**Table of electronic permittivity and minimum optical phonon frequency for crystals that contain gallium**

In this exercise we look at 11 crystals that contain gallium. Their electronic permittivity and minimum optical phonon frequency were calculated with PBE, using the unnamed plane-wave code, and are listed in the table.

| crystal | structure | electronic relative permittivity | min. optical phonon at Γ (cm⁻¹) |
|---|---|---|---|
| NaGaF4 | I-4m2 | 2.02 | −63.2 |
| Al2GaBN4 | Pm | 5.18 | −148.9 |
| Al3Ga5N8 | P3m1 | 5.38 | 65.4 |
| AlGa2N3 | P6_3mc | 5.44 | 79.2 |
| AlGa5N6 | P31m | 5.70 | 144.2 |
| Al2GaInN4 | P-4m2 | 5.80 | 116.9 |
| ScGa5N6 | P3m1 | 6.24 | 60.3 |
| Sc3AlGa2N6 | Cm | 6.34 | 112.3 |
| GaAlP2 | P3m1 | 9.28 | 91.3 |
| AlGa2P3 | Imm2 | 9.69 | 101.3 |
| YScGaN3 | Imm2 | 9.89 | −171.4 |

In this table, no clear link between the minimum optical phonon frequency and the electronic permittivity can be seen. Grouping the crystals helps here: the 8 that contain aluminium have a mean minimum optical phonon frequency of 70.2 cm⁻¹, the rest a mean of −58.1 cm⁻¹.

In the table above, a negative phonon frequency stands for an imaginary one, and an imaginary frequency means that the structure is not stable in this form.